Values of formation energy and band gap for 15 crystals of space group Pm that contain nitrogen are given below. They were calculated with Quantum ESPRESSO at the PBEsol level. The atomic mass column is taken from the formula. It was not calculated.

| crystal | mean atomic mass (u) | formation energy (eV/atom) | band gap (eV) |
|---|---|---|---|
| ZnGa6SiN8 | 39 | −0.6434 | 1.65 |
| SiGe3Sn2N8 | 43 | −0.1886 | 1.47 |
| Ga3In2Sb3N8 | 57 | 0.0957 | 0.00 |
| AlGa5As3N3 | 54 | −0.2175 | 0.00 |
| ZrHf3CN3 | 85 | −1.6513 | 0.00 |
| K2S3N2O3 | 25 | −0.5265 | 1.10 |
| ZnIn6SiN8 | 56 | −0.1502 | 0.00 |
| GaIn3As2N2 | 74 | −0.0433 | 0.00 |
| Al3Ga5In2N10 | 40 | −0.4027 | 0.75 |
| ZnAl6SiN8 | 23 | −1.3166 | 2.76 |
| Hf2GeN4 | 69 | −1.0742 | 1.29 |
| Zr2HfSi3N8 | 40 | −1.1621 | 2.02 |
| Si2SnN4 | 33 | −0.6591 | 2.16 |
| Tl2S3N2O3 | 58 | −0.1508 | 0.46 |
| YSc4In3N8 | 45 | −1.1843 | 1.15 |

In most cases, the crystal with the higher mean atomic mass has the smaller band gap. The tendency does not hold for Hf2GeN4 and AlGa5As3N3. Here Hf2GeN4 has the higher mean atomic mass, 69 u against 54 u, but a larger band gap, 1.29 eV against 0.00 eV. Down the group, with only one element changed, the band gap falls steadily: ZnAl6SiN8 2.76 eV, ZnGa6SiN8 1.65 eV, ZnIn6SiN8 0.00 eV. Splitting the table, the 6 crystals that contain silicon average 1.68 eV in band gap. The others average 0.53 eV.